## Density and lattice parameter a across crystals of space group P4/mmm that contain sulfur

The table lists density and lattice parameter a for 8 crystals of space group P4/mmm that contain sulfur. All values were calculated with TPSS in VASP 6.6.1.

```
crystal     density (g/cm³)  a (Å)
Ge2SeS                  5.1   3.89
Cd2TeS                  6.5   4.11
Pb6TeSe2S3              7.7   4.35
Sn2SeS                  5.5   4.19
Cd2SeS                  6.3   3.96
Pb2SeS                  7.7   4.31
Pb2TeS                  7.7   4.45
CaYPS                   3.5   4.01
```

In the series Ge2SeS 5.1 g/cm³, Sn2SeS 5.5 g/cm³, Pb2SeS 7.7 g/cm³, one element moves down its group. The density rises steadily. Compare lattice parameter a and density. In most cases, the crystal with the larger lattice parameter a also has the higher density. The tendency does not hold for Sn2SeS and Cd2TeS. The lattice parameter a is 4.19 Å for Sn2SeS and 4.11 Å for Cd2TeS. The density is 5.5 g/cm³ for Sn2SeS and 6.5 g/cm³ for Cd2TeS, so lower for Sn2SeS. Split the table in two. The 3 crystals that contain lead have a mean density of 7.7 g/cm³. The rest have a mean of 5.4 g/cm³.